The table below gives reflectance at 589 nm, refractive index at 193 nm and extinction coefficient at 589 nm for 6 crystals that contain phosphorus, calculated with mBJ using VASP. All crystal structures were first relaxed with HSE06, and the calculations were then done on those structures.

| crystal | reflectance at 589 nm (%) | refractive index at 193 nm | extinction coefficient at 589 nm |
|---|---|---|---|
| BP (zinc blende) | 24 | 5.332 | 0.0 |
| MgBeGe2P4 (I-4) | 28 | 2.032 | 0.0 |
| MgBe3Ge4P8 (C2) | 28 | 1.962 | 0.0 |
| BeGeP2 (I-42d) | 27 | 1.948 | 0.0 |
| Mg3BeGe4P8 (C2) | 27 | 1.917 | 0.0 |
| MgGeP2 (I-42d) | 26 | 1.870 | 0.0 |

BP has the highest refractive index at 193 nm in the table, at 5.332. The lowest refractive index at 193 nm belongs to MgGeP2, at 1.870. Within this set, there is no clear link between refractive index at 193 nm and reflectance at 589 nm.